# A table of maximum atomic spin moment, change in volume per atom and distance to the site's neighbours for point defects in crystals that contain nitrogen

We calculated the maximum atomic spin moment, change in volume per atom and distance to the site's neighbours of 7 point defects in crystals that contain nitrogen with PBE, using VASP, and collected the results in the table below.

```
crystal   crystal structure                      defect  max. spin moment of an atom (μB)  change in volume (%)  mean distance to neighbours (Å)
CdSiN2                  R3m  Ag-doped, cell of 28 atoms                               0.2                 -1.43                           2.2352
LiH2N                  Fddd                      25% Si                               0.2                 22.55                           1.5288
ScAlN2                   Cm  Mg-doped, cell of 24 atoms                               0.3                 -0.55                           2.0957
Si5GeN8                  Cc   C-doped, cell of 28 atoms                               0.4                  1.21                           1.8388
SrFeNO2              P4/mmm                       25% C                               2.2                  0.89                           1.7929
Ti3Cr2N5               R-3m                       20% C                               2.5                  1.33                           2.1283
ZrTi2N3               P-3m1  Mn-doped, cell of 24 atoms                               3.8                  0.53                           2.2036
```

The distance to the site's neighbours mostly goes down as the change in volume per atom goes up. Ti3Cr2N5 with 20% C and SrFeNO2 with 25% C are an exception. Ti3Cr2N5 with 20% C has a larger change in volume per atom than SrFeNO2 with 25% C (1.33 % and 0.89 %), but a larger distance to the site's neighbours (2.1283 Å and 1.7929 Å).